## Crystals of two elements: volume per atom and density

For 15 crystals of two elements, I calculated the volume per atom and density with PBE in VASP. The results are in the table below. The mean atomic mass in the table is not a result of the calculations. It follows directly from the formula. With PBE, volumes usually come out slightly larger than measured. The densities are correspondingly slightly too low.

```
crystal  structure  volume per atom (Å³)  density (g/cm³)  mean atomic mass (u)
Hf4Te        Pm-3m                 28.29             9.88                   168
TlMo     rock salt                 21.93            11.37                   150
Bi2S          Cmmm                 29.48             8.45                   150
Sn2Pb       P6/mmm                 29.91             8.23                   148
Cd2I3        P-6m2                 43.73             4.60                   121
In3Sb       P6/mmm                 38.53             5.02                   117
PtB           Cmmm                 13.31            12.84                   103
In2Ge    CdI2 type                 25.00             6.69                   101
NiGe3         P2_1                 16.57             6.93                    69
SiGe4       P6/mmm                 18.78             5.63                    64
Mg3Sb2       P-3m1                 26.49             3.97                    63
TiGe          R-3m                 16.44             6.08                    60
Si4Se        P-3m1                 17.55             3.62                    38
Al2C3       P6/mmm                 11.53             2.59                    18
B2P           R-3m                 10.39             2.80                    18
```

- Crystals with a higher density tend, on the whole, to have a higher mean atomic mass as well.
- An exception can be seen in NiGe3, whose density (6.93 g/cm³) is higher than that of Cd2I3 (4.60 g/cm³), while its mean atomic mass (69 u) is lower than that of Cd2I3 (121 u).
- Density is the mean atomic mass over the volume per atom. For Cd2I3 the mean atomic mass is the larger, but so is the volume per atom, 43.73 Å³ against 16.57 Å³ for NiGe3, and the volume wins. That is why Cd2I3 is the less dense crystal.
- In the table, PtB has the highest density and Al2C3 the lowest density, with values of 12.84 g/cm³ and 2.59 g/cm³ respectively.